Calculated work function and mean nearest-neighbour distance for single layers

Below are the work function and mean nearest-neighbour distance for 16 single layers. All values were calculated with LDA using CP2K.

| crystal | work function (eV) | mean nearest-neighbour distance (Å) |
|---|---|---|
| NiBBiN | 3.681 | 1.8600 |
| MnFeTe2 | 4.511 | 2.5367 |
| C | 4.647 | 1.4122 |
| Al2GeI2 | 4.730 | 2.7157 |
| FeS | 4.761 | 2.1308 |
| CuSe | 4.970 | 2.3881 |
| GaCuI4 | 5.091 | 2.7718 |
| Cr3Se4 | 5.143 | 2.4790 |
| GeSn2Te5Se | 5.273 | 2.7810 |
| ZrTiSnTe6 | 5.283 | 2.8006 |
| LaTe3 | 5.366 | 3.1611 |
| CuSnO2 | 5.433 | 1.9881 |
| TiIN | 5.496 | 2.2468 |
| SiSnSe4 | 5.699 | 2.5034 |
| VMoS4 | 6.083 | 2.3331 |
| ZrSnSe2S2 | 6.307 | 2.5863 |

In this table, no clear link between the mean nearest-neighbour distance and the work function can be seen. Of all the crystals listed, ZrSnSe2S2 has the largest work function (6.307 eV) and NiBBiN the smallest (3.681 eV). Although MnFeTe2 and SiSnSe4 match closely in mean nearest-neighbour distance, at 2.5367 Å and 2.5034 Å, their work function is clearly different, 4.511 eV against 5.699 eV. Grouping the crystals helps here: the 3 that contain sulfur have a mean work function of 5.717 eV, the rest a mean of 5.025 eV.